Table of density of states near the Fermi level, density, Fermi velocity and lattice parameter a for crystals with the bcc structure

The 9 crystals with the bcc structure in this table are compared by density of states near the Fermi level, density, Fermi velocity and lattice parameter a. The calculations used r2SCAN and were run in the unnamed plane-wave code.

```
crystal  DOS within 0.2 eV of the Fermi level (states/eV per atom)  density (g/cm³)  mean Fermi velocity (×10⁵ m/s)  a (Å)
Au                                                             0.3             18.6                           14.74   3.28
Ag                                                             0.3             10.3                           14.45   3.27
Cu                                                             0.3              9.2                           11.28   2.84
K                                                              0.7              0.8                            9.13   5.35
Rb                                                             0.8              1.5                            8.25   5.74
Cs                                                             1.2              1.8                            6.16   6.27
Ir                                                             1.1             21.5                            5.81   3.09
Th                                                             1.4             11.9                            5.28   4.01
Ra                                                             1.1              5.2                            4.00   5.26
```

Crystals with a higher density tend to have a smaller lattice parameter a. The tendency does not hold for Au and Cu. The density of Au, 18.6 g/cm³, is higher than that of Cu, 9.2 g/cm³, but its lattice parameter a, 3.28 Å, is larger than the 2.84 Å of Cu.